Distance to the site's neighbours and substitution energy for a set of aluminium-doped crystals

The following table presents calculated values of the distance to the site's neighbours and substitution energy for 19 aluminium-doped crystals. The calculations were performed in MACE 0.3.16 with MACE-MPA-0.

| crystal | crystal structure | defect | mean distance to neighbours (Å) | substitution energy (eV) |
|---|---|---|---|---|
| Zn4BeTe2Se3 | Imm2 | Al-doped, cell of 30 atoms | 2.54 | 0.27 |
| Fe9Co7 | Pm-3m | Al-doped, cell of 32 atoms | 2.53 | 0.10 |
| SiGe2Sn | P3m1 | Al-doped, cell of 36 atoms | 2.50 | -0.02 |
| Si3Ge11 | R3m | Al-doped, cell of 42 atoms | 2.49 | 0.15 |
| Ge | P6_3/mmc | Al-doped, cell of 32 atoms | 2.48 | 0.17 |
| Mg3TeSeS | P3m1 | Al-doped, cell of 24 atoms | 2.44 | 1.75 |
| ZnHgTeS | R3m | Al-doped, cell of 28 atoms | 2.41 | -1.37 |
| Co3NiSi8 | C2/m | Al-doped, cell of 36 atoms | 2.41 | -0.21 |
| CaCdF4 | R-3m | Al-doped, cell of 24 atoms | 2.23 | 2.19 |
| Ta3Nb2C5 | R-3m | Al-doped, cell of 40 atoms | 2.22 | 2.17 |
| MnCoB4 | Pmm2 | Al-doped, cell of 24 atoms | 2.19 | 1.17 |
| Si3C | Pm | Al-doped, cell of 24 atoms | 2.11 | -0.32 |
| ScGa2InO6 | R3 | Al-doped, cell of 40 atoms | 1.99 | 1.54 |
| Mg3Zn2O5 | R-3m | Al-doped, cell of 40 atoms | 1.99 | -1.87 |
| MgSiO3 | R-3 | Al-doped, cell of 40 atoms | 1.98 | 1.23 |
| Si5GeN8 | I-4 | Al-doped, cell of 56 atoms | 1.88 | 0.19 |
| MgZn5O6 | P3m1 | Al-doped, cell of 36 atoms | 1.81 | -2.87 |
| ZnCdSiO4 | I2_12_12_1 | Al-doped, cell of 28 atoms | 1.78 | 1.50 |
| SiO2 | C2/c | Al-doped, cell of 24 atoms | 1.76 | 1.75 |

Among these crystals, the substitution energy is highest for Al-doped CaCdF4 (2.19 eV) and lowest for Al-doped MgZn5O6 (-2.87 eV). For the crystals considered here, the substitution energy and the distance to the site's neighbours vary largely independently of each other. The 5 crystals that contain zinc have a mean substitution energy of -0.87 eV, against 0.85 eV for the remaining crystals.

The defect energies refer to neutral defects, with atoms exchanged with the pure elements.